Table of lattice parameter a, density of states near the Fermi level and density for crystals with the antifluorite structure

For 8 crystals with the antifluorite structure the calculated lattice parameter a, density of states near the Fermi level and density are given below. The calculations used PBE and were run in GPAW 26.7.0. The mean atomic mass is fixed by the formula and is not an output of the calculations.

| crystal | a (Å) | DOS within 0.2 eV of the Fermi level (states/eV per atom) | density (g/cm³) | mean atomic mass (u) |
|---|---|---|---|---|
| Be2B | 4.58 | 0.25 | 1.99 | 10 |
| Be2Ge | 5.39 | 0.09 | 3.84 | 30 |
| Si2Sn | 6.55 | 0.61 | 4.12 | 58 |
| Be2Sn | 5.81 | 0.17 | 4.63 | 46 |
| Al2Pd | 5.95 | 0.39 | 5.06 | 53 |
| Ti2Ru | 6.01 | 1.52 | 6.02 | 66 |
| Co2Si | 5.29 | 1.42 | 6.56 | 49 |
| Cd2Au | 6.58 | 0.41 | 9.84 | 141 |

Of all entries, Cd2Au shows the largest lattice parameter a (6.58 Å) and Be2B the smallest (4.58 Å). Broadly, a larger lattice parameter a comes with a higher mean atomic mass in this table, although the pattern is not strict. The tendency does not hold for Be2Ge and Co2Si. Although Be2Ge has the larger lattice parameter a, 5.39 Å compared with 5.29 Å, its mean atomic mass of 30 u is lower than the 49 u of Co2Si.